**Results on maximum atomic spin moment and mean nearest-neighbour distance for crystals that contain selenium**

So far, 6 crystals that contain selenium have been calculated with r2SCAN in the unnamed plane-wave code, and their maximum atomic spin moment and mean nearest-neighbour distance are listed in the table.

| crystal | max. spin moment of an atom (μB) | mean nearest-neighbour distance (Å) |
|---|---|---|
| La2NiSe4 (I4/mmm) | 1.082 | 2.6337 |
| FeCu2SnSe4 (I-42m) | 3.278 | 2.4383 |
| Ba2Fe2Se2Br2O (I4/mmm) | 3.511 | 2.7442 |
| La2Mn2Se2O3 (I4/mmm) | 3.916 | 2.3664 |
| MgMnSe2 (P-4m2) | 4.277 | 2.5458 |
| MnSe (rock salt) | 4.372 | 2.7113 |

Here, maximum atomic spin moment seems unrelated to mean nearest-neighbour distance. Ranked by mean nearest-neighbour distance, Ba2Fe2Se2Br2O stands at the top with 2.7442 Å and La2Mn2Se2O3 at the bottom with 2.3664 Å.

From calculations of this kind alone, it cannot be said whether every one of these crystals can be made. Some exist only on paper.